Set: 16 crystals of space group R-3m that contain tellurium. Quantities: volume per atom and density. Source: PBEsol calculations in VASP. Mean atomic mass comes from the formula, not from the calculations.

| crystal | mean atomic mass (u) | volume per atom (Å³) | density (g/cm³) |
|---|---|---|---|
| Ag2TeSe | 105.58 | 21.59 | 8.12 |
| MgHgTe2 | 120.02 | 26.85 | 7.42 |
| Cd4TeSe3 | 101.77 | 23.51 | 7.19 |
| ZnSnTe2 | 109.82 | 26.48 | 6.89 |
| Sb10Te3 | 123.11 | 30.46 | 6.71 |
| Sn5Te4Se | 118.29 | 30.07 | 6.53 |
| SrPbTe2 | 137.50 | 35.05 | 6.51 |
| MgCdTe2 | 97.98 | 26.53 | 6.13 |
| MgZnTe2 | 86.22 | 24.33 | 5.88 |
| Ge2TeS | 76.23 | 22.21 | 5.70 |
| Ge5TeSe2S2 | 71.28 | 21.27 | 5.56 |
| Ba2TeS | 108.58 | 36.43 | 4.95 |
| Ca2TeSe | 71.68 | 28.20 | 4.22 |
| Mg2TeS | 52.07 | 21.42 | 4.04 |
| Mg8TeSe4S3 | 45.88 | 19.86 | 3.84 |
| Mg5TeS4 | 37.74 | 18.94 | 3.31 |

Of all entries, Ba2TeS shows the largest volume per atom, 36.43 Å³. At the other end is Mg5TeS4, with 18.94 Å³. In most cases, where the mean atomic mass is higher, the volume per atom is larger. The trend fails for Ag2TeSe against Ca2TeSe. Mean atomic mass: 105.58 u and 71.68 u. Volume per atom: 21.59 Å³ and 28.20 Å³. The volume per atom of Ag2TeSe is smaller despite the higher mean atomic mass.